For 10 crystals of space group P-3m1, the density, band gap and volume per atom were calculated with PBE. The calculations were performed with Quantum ESPRESSO, and the results are collected in the table.

| crystal | density (g/cm³) | band gap (eV) | volume per atom (Å³) |
|---|---|---|---|
| HfTa5C6 | 14.0 | 0.0 | 11.400 |
| CoRu5 | 11.7 | 0.0 | 13.361 |
| TaCrN2 | 11.1 | 0.0 | 9.795 |
| Al6Co3AgIr2 | 8.7 | 0.0 | 13.168 |
| Al6Co3AgPt2 | 8.6 | 0.0 | 13.474 |
| YGa2N3 | 6.6 | 1.1 | 11.420 |
| Al2InN3 | 5.9 | 2.4 | 9.950 |
| CaZn2As2 | 5.0 | 0.4 | 21.348 |
| AlInCu2Se4 | 4.9 | 0.5 | 24.872 |
| CaCd2P2 | 4.8 | 0.8 | 22.663 |

Where the density is higher, the band gap is mostly smaller. Counter to this tendency, the band gap of YGa2N3 (1.1 eV) is larger than that of CaZn2As2 (0.4 eV), even though the density of YGa2N3 is higher (6.6 g/cm³ vs 5.0 g/cm³). The 3 crystals that contain nitrogen have a mean band gap of 1.2 eV, whereas the mean for the remaining crystals is 0.2 eV.

From calculations of this kind it is not apparent whether all of these crystals can be made. Some of them exist only on paper.